# Young's modulus, bulk modulus and formation energy for a set of crystals of space group Cm

The Young's modulus, bulk modulus and formation energy of 8 crystals of space group Cm are collected here. Each value is the result of a calculation with PET-MAD-S 1.6 in UPET 0.3.1.

| crystal | Young's modulus (GPa) | bulk modulus (GPa) | formation energy (eV/atom) |
|---|---|---|---|
| Al3B5As8 | 142 | 89 | -0.01 |
| Ga6SbAs3PN | 105 | 72 | -0.28 |
| Ga5AsPN3 | 173 | 122 | -0.36 |
| AlGaSbP | 93 | 64 | -0.37 |
| HfTi2VSi8 | 239 | 135 | -0.48 |
| RbKY2Cd2As4 | 66 | 47 | -0.89 |
| MgCd3Se2S2 | 44 | 54 | -0.98 |
| TaNb5AsP5 | 242 | 166 | -1.04 |

Between the formation energy and the Young's modulus, this table shows no clear connection. Crystals that contain gallium, 3 in all, average -0.34 eV/atom in formation energy, against -0.68 eV/atom for the rest. Al3B5As8 has the highest formation energy in the table, -0.01 eV/atom. The lowest formation energy belongs to TaNb5AsP5, at -1.04 eV/atom.